### Results for crystals of space group R3m that contain arsenic: effective hole mass, effective electron mass, lattice parameter a and density

We calculated the effective hole mass, effective electron mass, lattice parameter a and density of 6 crystals of space group R3m that contain arsenic with PBE+D3(BJ), using SIESTA, and collected the results in this table.

```
crystal	hole mass (mₑ)	electron mass (mₑ)	a (Å)	density (g/cm³)
RbLuAsI	0.78	0.75	4.275	5.777
Al2AsP	0.28	0.32	3.949	3.047
Al4In3As4P3	0.26	0.09	4.087	4.136
GaAlAs2	0.23	0.06	4.039	4.398
Al2In3As3P2	0.14	0.06	4.150	4.483
AlGa4As5	0.09	0.04	4.047	4.825
```

The density and the lattice parameter a mostly move together, so a higher density usually means a larger lattice parameter a. GaAlAs2 doesn't follow this tendency: its density is higher than that of Al4In3As4P3 (4.398 g/cm³ against 4.136 g/cm³), yet its lattice parameter a is smaller (4.039 Å against 4.087 Å).